**Exercise: surface energy, mean nearest-neighbour distance and minimum direct gap across films that contain arsenic**

Here 12 films that contain arsenic are compared by their surface energy, mean nearest-neighbour distance and minimum direct gap, each value calculated with r2SCAN as implemented in VASP.

| crystal | crystal structure | film | surface energy (J/m²) | mean nearest-neighbour distance (Å) | minimum direct gap (eV) |
|---|---|---|---|---|---|
| Al2Ga3SbAs3N3(10-10) | P31m | 15.4 Å | -0.69 | 2.11 | 0.5 |
| AgPbAsS3(001) | P2_1/c | 3.6 Å | 0.22 | 2.39 | 2.0 |
| Ga2In3Sb2As3(11-20) | R3m | 8.6 Å | 0.47 | 2.58 | 1.1 |
| In3As2P(100) | I-4m2 | 8.5 Å | 0.61 | 2.58 | 1.3 |
| MgBe2As2(11-20) | P-3m1 | 3.8 Å | 0.62 | 2.29 | 2.2 |
| CaBe2As2(11-20) | P-3m1 | 7.7 Å | 0.70 | 2.37 | 2.2 |
| GaAs(0001) | R-3m | 6.7 Å | 0.74 | 2.37 | 1.6 |
| AlAs(110) | zinc blende | 16.1 Å | 0.87 | 2.44 | 1.9 |
| Al5As3P2(11-20) | R3m | 7.9 Å | 0.90 | 2.38 | 1.8 |
| Al2BAsP2(100) | Imm2 | 7.3 Å | 0.97 | 2.11 | 1.3 |
| Al4AsP3(010) | Cm | 9.8 Å | 0.99 | 2.35 | 1.5 |
| Ga5As2P3(100) | C2 | 13.1 Å | 1.27 | 2.40 | 1.4 |

Of all entries, Ga5As2P3(100) shows the highest surface energy (1.27 J/m²), while Al2Ga3SbAs3N3(10-10) shows the lowest (-0.69 J/m²). If the crystals are sorted by minimum direct gap, the surface energy column does not follow in any clear way. Averaged over the 5 crystals that contain phosphorus, the surface energy comes to 0.95 J/m², compared with 0.42 J/m² for the rest.